Calculated formation energy, density and volume per atom of crystals that contain zirconium

For 11 crystals that contain zirconium, I ran PBE calculations in VASP and collected the formation energy, density and volume per atom in the table below. The mean atomic mass is not a calculated result. It follows directly from the chemical formula.

| crystal | structure | formation energy (eV/atom) | density (g/cm³) | volume per atom (Å³) | mean atomic mass (u) |
|---|---|---|---|---|---|
| Na2ZrMoO6 | R3 | -2.4127 | 4.4 | 12.503 | 32.9 |
| Ba2ZrRuO6 | Fm-3m | -2.5462 | 6.6 | 14.105 | 56.3 |
| ZrTi2Cd2Sn2 | Fmmm | -0.1588 | 7.4 | 20.731 | 92.7 |
| BaZrHfPbO6 | Pmmm | -2.9223 | 8.0 | 14.752 | 71.0 |
| Li4ZrHfO6 | C2 | -2.8037 | 5.3 | 10.257 | 32.8 |
| BaZr2PbO6 | I-42m | -2.8889 | 7.0 | 14.816 | 62.3 |
| ZrTaGe2 | Immm | -0.3256 | 9.5 | 18.169 | 104.4 |
| Zr2NbSiO8 | Cmmm | -2.8928 | 5.2 | 11.493 | 36.0 |
| Zr2As3Se | P4mm | -0.9539 | 6.8 | 19.710 | 81.0 |
| ZrSi3O8 | R3m | -2.8625 | 2.1 | 20.214 | 25.3 |
| ZrHfSiGeSe8 | I-4 | -0.6319 | 6.0 | 22.936 | 83.5 |

Of all entries, ZrTaGe2 has the highest density (9.5 g/cm³), while the density of ZrSi3O8 is lowest (2.1 g/cm³). There is a tendency for the mean atomic mass to be higher where the density is higher. Compare BaZr2PbO6 with ZrHfSiGeSe8: at 7.0 g/cm³ against 6.0 g/cm³, the density of BaZr2PbO6 is higher, while its mean atomic mass of 62.3 u is lower than the 83.5 u of ZrHfSiGeSe8. The heavier atoms of ZrHfSiGeSe8 would raise its density, but its volume per atom is 22.936 Å³ against 14.816 Å³ for BaZr2PbO6. Density is the ratio of the two quantities, and the volume difference outweighs the mass difference. The mean density is 4.4 g/cm³ among the 3 crystals that contain silicon and 6.9 g/cm³ among the others.